Poisson's ratio, Debye temperature and Fermi velocity of crystals that contain cobalt

For each of 8 crystals that contain cobalt, the Poisson's ratio, Debye temperature and Fermi velocity were calculated using LDA as implemented in CP2K 2026.2, and the results are collected in the following table.

```
crystal	structure	Poisson's ratio	elastic Debye temperature (K)	mean Fermi velocity (×10⁵ m/s)
CoSi2	fluorite	0.3313	551.97	7.6
FeCo	WC type	0.2839	640.30	2.6
Al2Co	CdI2 type	0.2885	513.27	4.8
Al2Co	antifluorite	0.3158	486.16	5.8
CoGe	CsCl type	0.4171	275.48	3.1
MnCoS	half-Heusler	0.4422	265.20	2.5
CoBi	NiAs type	0.2879	285.61	4.0
CoGe2	fluorite	0.3691	316.03	6.2
```

The Poisson's ratio ranges from 0.2839 for FeCo to 0.4422 for MnCoS. On the whole, the Debye temperature tends to be lower where the Poisson's ratio is higher. CoSi2 and CoBi depart from this trend: CoSi2 has the higher Poisson's ratio (0.3313 against 0.2879), yet its Debye temperature is higher (551.97 K against 285.61 K). FeCo (0.2839) and CoBi (0.2879) differ little in Poisson's ratio. Their Debye temperatures, 640.30 K and 285.61 K, are however clearly distinct.